### Calculated mean nearest-neighbour distance and lattice thermal conductivity at 300 K of crystals of three elements

I ran PET-OMat-S calculations in UPET 0.3.1 for 15 crystals of three elements, and the table below gives the mean nearest-neighbour distance and lattice thermal conductivity at 300 K that came out of them.

```
crystal      structure  mean nearest-neighbour distance (Å)  lattice thermal conductivity at 300 K (W/(m K))
AlB2N3            Imm2                               1.6207                                           111.28
Al3InN4           Amm2                               1.9333                                            70.20
GaInN2             R3m                               2.0166                                            64.76
Al6P5N            P31m                               2.1871                                            46.60
AlAuO2        P6_3/mmc                               1.9877                                            33.36
Ga3BAs4          P-43m                               2.2847                                            25.75
Al3GaSb4          P3m1                               2.6942                                            22.11
NbCoSn    half-Heusler                               2.5872                                            16.52
LiBeSb          P6_3mc                               2.5615                                            11.07
Zn2SnO4           Imma                               2.0481                                             9.24
CdAl2O4         spinel                               1.9862                                             8.86
KYO2              R-3m                               2.4421                                             7.21
ZnHgS2           P-4m2                               2.4296                                             2.87
NaLaSe2           R-3m                               3.0477                                             2.45
Cd3HgTe4         P-43m                               2.8720                                             1.93
```

Of all the crystals in the table, AlB2N3 has the highest lattice thermal conductivity at 300 K, at 111.28 W/(m K), while Cd3HgTe4 has the lowest, at 1.93 W/(m K). The mean nearest-neighbour distance and the lattice thermal conductivity at 300 K broadly run against each other here, so that a larger mean nearest-neighbour distance usually comes with a lower lattice thermal conductivity at 300 K. An example that does not follow the pattern is Ga3BAs4, whose mean nearest-neighbour distance of 2.2847 Å exceeds the 1.9862 Å of CdAl2O4, while the lattice thermal conductivity at 300 K of Ga3BAs4 (25.75 W/(m K)) is higher than that of CdAl2O4 (8.86 W/(m K)). Al3GaSb4 is likewise out of line when set next to ZnHgS2. It has the larger mean nearest-neighbour distance of the two (2.6942 Å, against 2.4296 Å for ZnHgS2), while its lattice thermal conductivity at 300 K of 22.11 W/(m K) is higher than the 2.87 W/(m K) found for ZnHgS2.